Listed here are 8 crystals that contain oxygen together with their mean nearest-neighbour distance and maximum atomic spin moment. The values come from rVV10 calculations run in the unnamed plane-wave code. The mean atomic mass comes from the formula of each crystal rather than from the calculations.

```
crystal,mean nearest-neighbour distance (Å),mean atomic mass (u),max. spin moment of an atom (μB)
CrH2O2 (Cmc2_1),1.197,17.2,2.99
FeH2O2 (P-3m1),1.211,18.0,3.42
NiIClO8 (R3),1.679,31.7,1.52
CrAlCl2O2 (Pmm2),2.078,30.3,2.36
In2CuO4 (spinel),2.098,51.0,0.59
Ca2CuOsO6 (Fm-3m),2.103,43.0,0.77
CrClO (Pmmn),2.110,34.5,2.40
Ca2AgOsO6 (Fm-3m),2.135,47.4,0.58
```

- In most cases, a crystal whose mean atomic mass is higher has a smaller maximum atomic spin moment.
- One exception is FeH2O2. Its mean atomic mass of 18.0 u is higher than the 17.2 u of CrH2O2, but its maximum atomic spin moment, 3.42 μB, is larger than that of CrH2O2, 2.99 μB.
- The mean maximum atomic spin moment is 2.58 μB among the 3 crystals that contain chromium and 1.38 μB among those that do not.
- At 3.42 μB, the maximum atomic spin moment of FeH2O2 is the largest in the set. At the other end is Ca2AgOsO6, with 0.58 μB.